### Computed Young's modulus, Poisson's ratio and density for crystals that contain germanium

The table lists the Young's modulus, Poisson's ratio and density of 16 crystals that contain germanium, calculated with SevenNet-l3i5 in SevenNet 0.13.0.

| crystal | structure | Young's modulus (GPa) | Poisson's ratio | density (g/cm³) |
|---|---|---|---|---|
| PdPtSiGe | Pm | 80.7 | 0.404 | 10.383 |
| FeRhGe | P-62m | 115.8 | 0.389 | 8.861 |
| IrGe | C2/m | 130.0 | 0.388 | 13.567 |
| Ir2SiGe | Pmn2_1 | 128.6 | 0.375 | 13.394 |
| AlCo4Ge | P-6m2 | 166.1 | 0.358 | 8.021 |
| NbSi2Ge4Pb | Pm | 50.7 | 0.356 | 6.177 |
| LuYGe2O7 | C2 | 125.1 | 0.334 | 5.580 |
| Si5Ge3Sn4 | Cm | 56.4 | 0.328 | 4.213 |
| W3Ge2SnO15 | Cm | 171.4 | 0.310 | 6.760 |
| ZrGeO4 | Pc | 213.0 | 0.309 | 5.728 |
| Ta2W2Si7Ge | Imm2 | 239.4 | 0.300 | 9.571 |
| Cd2GeSnO6 | R3 | 182.4 | 0.300 | 7.154 |
| ZrGeO4 | Pmn2_1 | 241.9 | 0.297 | 5.473 |
| Si5Ge6Sn | Cm | 86.4 | 0.294 | 4.188 |
| ZrGeO4 | P2_1/m | 111.0 | 0.293 | 5.263 |
| Si7Ge | Pmm2 | 118.0 | 0.279 | 2.686 |

IrGe had the highest density, at 13.567 g/cm³, and Si7Ge the lowest, at 2.686 g/cm³. A higher density tended to go with a higher Poisson's ratio. An exception appeared between Ta2W2Si7Ge and NbSi2Ge4Pb. The density was 9.571 g/cm³ for Ta2W2Si7Ge and 6.177 g/cm³ for NbSi2Ge4Pb, but the Poisson's ratio was 0.300 and 0.356, so the Poisson's ratio of Ta2W2Si7Ge was lower. The comparison of Cd2GeSnO6 with LuYGe2O7 also went against the tendency: with the higher density of the two (7.154 g/cm³ against 5.580 g/cm³), Cd2GeSnO6 still had the lower Poisson's ratio (0.300 against 0.334).